### Results for crystals of space group I-42m: maximum zone-centre phonon frequency without LO shift, Poisson's ratio, shear modulus and elastic constant C13

The table below lists the maximum zone-centre phonon frequency without LO shift, Poisson's ratio, shear modulus and elastic constant C13 of 12 crystals of space group I-42m, all calculated with PBE in VASP.

| crystal | max. phonon at Γ, no LO shift (cm⁻¹) | Poisson's ratio | shear modulus (GPa) | C13 (GPa) |
|---|---|---|---|---|
| Be3HgO4 | 670 | 0.31 | 74.81 | 130 |
| Al4As3P | 393 | 0.26 | 41.53 | 52 |
| In4As3P | 287 | 0.28 | 26.55 | 39 |
| KNa2PS4 | 515 | 0.32 | 9.44 | 16 |
| MgBe3O4 | 786 | 0.27 | 99.50 | 142 |
| KTaAg2S4 | 419 | 0.40 | 6.90 | 30 |
| Li3PSe4 | 414 | 0.33 | 10.21 | 23 |
| Mg2ZnCdS4 | 333 | 0.34 | 21.60 | 50 |
| KLi2PS4 | 519 | 0.26 | 16.09 | 18 |
| Cs3NbO8 | 880 | 0.32 | 9.89 | 14 |
| KNbAg2S4 | 401 | 0.40 | 6.69 | 31 |
| KAg2PS4 | 497 | 0.34 | 13.02 | 31 |

The maximum zone-centre phonon frequency without LO shift ranged from 287 cm⁻¹ for In4As3P up to 880 cm⁻¹ for Cs3NbO8. Across these crystals, the maximum zone-centre phonon frequency without LO shift showed no clear dependence on the elastic constant C13. Averaged over the 3 crystals that contain oxygen, the maximum zone-centre phonon frequency without LO shift was 779 cm⁻¹, against 420 cm⁻¹ for the rest.